# Table of formation energy and minimum direct gap for crystals of space group Pbcn

For 6 crystals of space group Pbcn, the formation energy and minimum direct gap were calculated with PBEsol using VASP, and the results are collected below. The mean atomic mass is taken from the formulas. It is not an output of the calculations.

\begin{tabular}{lrrr}
\hline
crystal & mean atomic mass (u) & formation energy (eV/atom) & minimum direct gap (eV) \\
\hline
ZnTe2O5 & 50.07 & -1.21 & 2.282 \\
ZnSe2O5 & 37.91 & -1.02 & 3.050 \\
NbAlO4 & 30.65 & -2.93 & 2.836 \\
ZnS2O5 & 26.19 & -1.25 & 3.379 \\
SiO2 & 20.03 & -2.77 & 5.592 \\
MgH2 & 8.77 & -0.21 & 3.517 \\
\hline
\end{tabular}

ZnTe2O5 sits at the bottom of the minimum direct gap range with 2.282 eV, and SiO2 at the top with 5.592 eV. Across the table, a larger minimum direct gap generally occurs with a lower mean atomic mass.

Compared with NbAlO4, ZnSe2O5 has a larger minimum direct gap (3.050 eV versus 2.836 eV) and yet a higher mean atomic mass (37.91 u versus 30.65 u). The mean minimum direct gap is 2.904 eV among the 3 crystals that contain zinc and 3.982 eV among the rest. Down the group, the minimum direct gap values fall without interruption: ZnS2O5 3.379 eV, ZnSe2O5 3.050 eV, ZnTe2O5 2.282 eV.